Tabulated minimum direct gap and ionisation energy of single layers that contain sulfur

The table below lists the minimum direct gap and ionisation energy of 9 single layers that contain sulfur, as calculated with SCAN in VASP. Prior to these calculations, all structures were relaxed with PBE.

```
crystal,minimum direct gap (eV),ionisation energy (eV)
ZrSnSe2S2,0.669,6.4
Ga2S3,1.121,6.9
ZrHf2Se3S3,1.153,6.1
As4Se3S3,1.266,5.8
ZrPtS4,1.398,6.4
In2S3,1.528,7.2
Bi2S3,1.646,6.7
WMoS4,1.802,6.1
PtSnS4,2.067,6.5
```

At 7.2 eV, the ionisation energy of In2S3 is the highest in this set. That of As4Se3S3, at 5.8 eV, is the lowest. The values of minimum direct gap do not follow those of ionisation energy in any recognizable pattern here. For the 3 crystals in the table that contain selenium, the mean ionisation energy amounts to 6.1 eV. The remaining crystals average 6.6 eV.